Using PET-MAD-S 1.6 in UPET, we computed the formation energy and density of 9 crystals of two elements. The table summarizes what came out. The mean atomic mass in the table is not a calculated result. It follows directly from the formula.

```
crystal    structure  formation energy (eV/atom)  density (g/cm³)  mean atomic mass (u)
Ta3Ga2        P4/mbm                       -0.35           13.725                 136.5
MoB2        P6_3/mmc                       -0.46            7.118                  39.2
CaF2            Pnnm                       -4.18            2.716                  26.0
InSi        wurtzite                        0.47            4.425                  71.5
TaC      zinc blende                       -0.24           11.463                  96.5
MgTe        P6_3/mmc                       -0.99            3.969                  76.0
Sn3As4        P6_3/m                        0.16            4.716                  93.7
InS         wurtzite                       -0.41            4.583                  73.4
ZnAl3     Cu3Au type                        0.03            3.833                  36.6
```

In most rows, a higher mean atomic mass is paired with a higher density. Treat this as a tendency, not a rule. MgTe and MoB2 go against this tendency. The mean atomic mass of MgTe (76.0 u) is higher than that of MoB2 (39.2 u), yet its density (3.969 g/cm³) is lower than the density of MoB2 (7.118 g/cm³). MgTe has heavier atoms than MoB2, yet it is less dense. This follows from the volume per atom, 31.773 Å³ for MgTe against 9.143 Å³ for MoB2, because density is mean atomic mass divided by volume per atom.